In this section we turn to 19 crystals of space group Pnma that contain phosphorus, whose maximum atomic spin moment and formation energy were calculated with PBE using VASP 6.6.1 and are set out in the table below. Unlike the other columns, the mean atomic mass requires no calculation of this kind, since it is fixed by the formula alone.

```json
[
  {"crystal": "Mn2SbP4", "max. spin moment of an atom (μB)": 1.62, "formation energy (eV/atom)": -0.106, "mean atomic mass (u)": 50.79},
  {"crystal": "VGeP3", "max. spin moment of an atom (μB)": 1.72, "formation energy (eV/atom)": -0.137, "mean atomic mass (u)": 43.30},
  {"crystal": "Cr2SiP4", "max. spin moment of an atom (μB)": 0.00, "formation energy (eV/atom)": -0.252, "mean atomic mass (u)": 36.57},
  {"crystal": "MgFe2P", "max. spin moment of an atom (μB)": 1.79, "formation energy (eV/atom)": -0.328, "mean atomic mass (u)": 41.74},
  {"crystal": "VAsP", "max. spin moment of an atom (μB)": 0.00, "formation energy (eV/atom)": -0.377, "mean atomic mass (u)": 52.28},
  {"crystal": "FeCoP", "max. spin moment of an atom (μB)": 1.79, "formation energy (eV/atom)": -0.564, "mean atomic mass (u)": 48.58},
  {"crystal": "MnFeP", "max. spin moment of an atom (μB)": 2.52, "formation energy (eV/atom)": -0.564, "mean atomic mass (u)": 47.25},
  {"crystal": "NbNiAsP", "max. spin moment of an atom (μB)": 0.00, "formation energy (eV/atom)": -0.571, "mean atomic mass (u)": 64.37},
  {"crystal": "CrFeP", "max. spin moment of an atom (μB)": 2.05, "formation energy (eV/atom)": -0.607, "mean atomic mass (u)": 46.27},
  {"crystal": "CoMoP", "max. spin moment of an atom (μB)": 0.00, "formation energy (eV/atom)": -0.633, "mean atomic mass (u)": 61.95},
  {"crystal": "MnCoP", "max. spin moment of an atom (μB)": 2.76, "formation energy (eV/atom)": -0.661, "mean atomic mass (u)": 48.28},
  {"crystal": "TaFeP2", "max. spin moment of an atom (μB)": 0.03, "formation energy (eV/atom)": -0.696, "mean atomic mass (u)": 74.69},
  {"crystal": "TaNiP2", "max. spin moment of an atom (μB)": 0.00, "formation energy (eV/atom)": -0.712, "mean atomic mass (u)": 75.40},
  {"crystal": "TaMnP", "max. spin moment of an atom (μB)": 0.42, "formation energy (eV/atom)": -0.775, "mean atomic mass (u)": 88.95},
  {"crystal": "TaVP", "max. spin moment of an atom (μB)": 0.00, "formation energy (eV/atom)": -0.835, "mean atomic mass (u)": 87.62},
  {"crystal": "NbVP", "max. spin moment of an atom (μB)": 0.00, "formation energy (eV/atom)": -0.899, "mean atomic mass (u)": 58.27},
  {"crystal": "Sc2CrAsP", "max. spin moment of an atom (μB)": 2.43, "formation energy (eV/atom)": -0.902, "mean atomic mass (u)": 49.56},
  {"crystal": "LiFePO4", "max. spin moment of an atom (μB)": 3.60, "formation energy (eV/atom)": -1.958, "mean atomic mass (u)": 22.54},
  {"crystal": "LiMnPO4", "max. spin moment of an atom (μB)": 4.53, "formation energy (eV/atom)": -2.135, "mean atomic mass (u)": 22.41}
]
```

Comparing the mean atomic mass with the maximum atomic spin moment, one finds that a higher mean atomic mass goes with a smaller maximum atomic spin moment in most of the table. The tendency does not hold everywhere. Compared with Cr2SiP4, Sc2CrAsP has the higher mean atomic mass (49.56 u against 36.57 u) but a maximum atomic spin moment that is larger, 2.43 μB against 0.00 μB.